## Calculated mean nearest-neighbour distance and density of states near the Fermi level of crystals that contain lead

The table below lists the mean nearest-neighbour distance and density of states near the Fermi level of 10 crystals that contain lead, as calculated with PBE in the unnamed plane-wave code. The mean atomic mass is included for reference. It is obtained from the formula, not from the calculations.

```
crystal                    mean atomic mass (u)  mean nearest-neighbour distance (Å)  DOS within 0.2 eV of the Fermi level (states/eV per atom)
HfPbH6 (R-3m)                             48.97                                 2.04                                                        0.1
Sc2CuPbO6 (P-6m2)                         45.67                                 2.05                                                        0.3
HfRuPb2O6 (P4/mmm)                        79.00                                 2.18                                                        0.3
TaPb2BiO6 (P4/mmm)                        90.03                                 2.24                                                        0.2
PbSbO3 (cubic perovskite)                 75.39                                 2.29                                                        0.1
ZnCu2PbS4 (I-4)                           65.99                                 2.36                                                        0.4
YPt2PbP (P4/nmm)                         143.45                                 2.68                                                        0.4
Mg2PbP2 (P-4m2)                           63.55                                 2.72                                                        0.4
Si3GePb2 (F222)                           95.21                                 2.72                                                        0.5
Ga2PbTe4 (I-4m2)                         122.44                                 2.79                                                        0.6
```

For the 4 crystals that contain oxygen, the mean density of states near the Fermi level is 0.2 states/eV per atom. For the remaining crystals it is 0.4 states/eV per atom. As a rule, the crystals with the larger mean nearest-neighbour distance are also those with the higher density of states near the Fermi level. This does not hold for PbSbO3 and Sc2CuPbO6. The mean nearest-neighbour distance of PbSbO3 is larger (2.29 Å against 2.05 Å), but its density of states near the Fermi level is lower (0.1 states/eV per atom against 0.3 states/eV per atom).